# Data on lattice parameter c and mean nearest-neighbour distance for crystals of space group R-3m that contain nitrogen

Listed below are 6 crystals of space group R-3m that contain nitrogen with their lattice parameter c and mean nearest-neighbour distance, all calculated with BLYP in VASP 6.6.1.

| crystal | c (Å) | mean nearest-neighbour distance (Å) |
|---|---|---|
| Nb2AlN | 22.251 | 2.40 |
| Zr3Si3N8 | 15.429 | 2.01 |
| Zr3Hf3N8 | 15.973 | 2.15 |
| MgCN2 | 14.240 | 1.48 |
| Hf2AlN | 21.720 | 2.45 |
| Al2PN | 16.661 | 2.27 |

Sorting by lattice parameter c shows a tendency: the larger the lattice parameter c, the larger the mean nearest-neighbour distance, with some departures. For Nb2AlN (lattice parameter c 22.251 Å, mean nearest-neighbour distance 2.40 Å) and Hf2AlN (lattice parameter c 21.720 Å, mean nearest-neighbour distance 2.45 Å), the tendency fails: the larger lattice parameter c belongs to Nb2AlN, yet its mean nearest-neighbour distance is smaller.